We calculated the formation energy and lattice parameter c for 10 crystals of space group C2 that contain selenium with r2SCAN+D3(BJ) in VASP 6.6.1. The results are given in the table.

| crystal | formation energy (eV/atom) | c (Å) |
|---|---|---|
| Zr3Te2Se2S2 | -1.49 | 6.4815 |
| Zr2HfTe2Se2S2 | -1.48 | 6.5029 |
| ZrHf2Te2Se2S2 | -1.47 | 6.5168 |
| Pt2SnSe4S2 | -0.49 | 5.8840 |
| NaSbP2Se6 | -0.40 | 7.1573 |
| AgSbP2Se6 | -0.19 | 7.1113 |
| CuSbP2Se6 | -0.16 | 7.0139 |
| AuSbP2Se6 | -0.10 | 7.0733 |
| TeSe | -0.02 | 7.5509 |
| Te5Se | 0.00 | 7.6278 |

The table showed a tendency for the formation energy to be higher in crystals whose lattice parameter c was larger. Comparing Zr2HfTe2Se2S2 with Pt2SnSe4S2 gave a counterexample. The lattice parameter c of Zr2HfTe2Se2S2, 6.5029 Å, was larger than that of Pt2SnSe4S2, 5.8840 Å, whereas its formation energy, -1.48 eV/atom, was lower than the -0.49 eV/atom found for Pt2SnSe4S2. We split the table into the 3 crystals that contain zirconium and the others. The mean formation energy was -1.48 eV/atom for the first group and -0.19 eV/atom for the second.